**Mean nearest-neighbour distance and band gap of crystals of three elements**

We calculated the mean nearest-neighbour distance and band gap of 6 crystals of three elements with r2SCAN+rVV10, using VASP. The results are given in the table.

| crystal | structure | mean nearest-neighbour distance (Å) | band gap (eV) |
|---|---|---|---|
| NbAlO4 | P-4m2 | 1.9105 | 2.488 |
| MgBeC4 | Cmmm | 1.4875 | 2.322 |
| Na2PtH4 | I4/mmm | 1.8780 | 2.505 |
| ThOs2Ge2 | I4/mmm | 2.6212 | 0.000 |
| TiSnSe4 | P-3m1 | 2.6338 | 0.159 |
| SnPbO2 | Pbcm | 2.1553 | 1.665 |

There is a tendency for the band gap to decrease as the mean nearest-neighbour distance increases. For NbAlO4 and MgBeC4 the order is not as expected. NbAlO4 has a larger mean nearest-neighbour distance (1.9105 Å against 1.4875 Å) and a larger band gap (2.488 eV against 2.322 eV).